## Gap between filled and empty levels and maximum atomic spin moment of point defects in crystals that contain nitrogen

These are calculated values, not measured ones: gap between filled and empty levels and maximum atomic spin moment for 7 point defects in crystals that contain nitrogen, computed with r2SCAN using GPAW. All geometries come from an earlier relaxation with PBEsol.

| crystal | crystal structure | defect | gap between filled and empty levels (eV) | max. spin moment of an atom (μB) |
|---|---|---|---|---|
| AlGa5N6 | Cm | Ga vacancy (site 4 of 5), cell of 35 atoms | 0.3 | 0.27 |
| GaInN2 | P-4m2 | In vacancy, cell of 31 atoms | 0.2 | 0.26 |
| AlGa4InN6 | Cm | N interstitial, cell of 37 atoms | 0.5 | 0.26 |
| AgBC4N4 | P-43m | As-doped, cell of 40 atoms | 0.7 | 0.16 |
| GaAlN2 | C222 | Hg-doped, −1.5% biaxial strain in the (110) plane, cell of 32 atoms | 0.0 | 0.09 |
| Ge3N4 | I-43d | N vacancy, cell of 27 atoms | 0.0 | 0.09 |
| Al2Ga3N5 | Cm | Cd-doped, cell of 30 atoms | 0.0 | 0.08 |

There is a tendency for the gap between filled and empty levels to be larger where the maximum atomic spin moment is larger. The Ga vacancy in AlGa5N6 and As-doped AgBC4N4 go against this: the maximum atomic spin moment of the Ga vacancy in AlGa5N6 is larger (0.27 μB against 0.16 μB), yet its gap between filled and empty levels is smaller (0.3 eV against 0.7 eV).